**Maximum atomic spin moments for a set of crystals that contain manganese**

Given below are maximum atomic spin moments of 15 crystals that contain manganese, as calculated with LDA using GPAW 26.7.0. The geometries used here come from an earlier relaxation with PBE. Mean atomic masses are taken from the formulas, not from the calculations.

```
crystal,structure,max. spin moment of an atom (μB),mean atomic mass (u)
MnAl,CsCl type,1.63,40.96
MnAl2Ag,P4/mmm,1.87,54.19
Mn6GePbC2,P4/mmm,1.88,63.35
MnCdO3,I4/mcm,2.50,43.07
Mn2FeSn,Heusler,2.65,71.11
MnFeNiPt,Pmmm,3.00,91.14
BaMnGe,P4/nmm,3.12,88.30
MnTe2,Pa-3,3.28,103.38
MnNiPdPt,Pmmm,3.38,103.78
MnS,R-3m,3.94,43.50
MgMnTe2,P-4m2,3.98,83.61
Mn3ZnCd2Te6,P312,4.04,101.72
MnCdTe2,P312,4.05,105.64
MnCd5Te4Se2,Cm,4.07,107.11
CsMnI3,P6_3/mmc,4.17,113.71
```

A larger maximum atomic spin moment mostly goes with a higher mean atomic mass here. Against this trend, the mean atomic mass of MnS (43.50 u) is lower than that of MnFeNiPt (91.14 u), even though the maximum atomic spin moment of MnS (3.94 μB) is larger than that of MnFeNiPt (3.00 μB). The tendency is also broken by MgMnTe2 and MnTe2. The maximum atomic spin moment of MgMnTe2 is larger than that of MnTe2 (3.98 μB compared with 3.28 μB), yet MgMnTe2 shows a lower mean atomic mass (83.61 u compared with 103.38 u). Calculations of this kind do not show whether all of these crystals can be made. Some exist only on paper.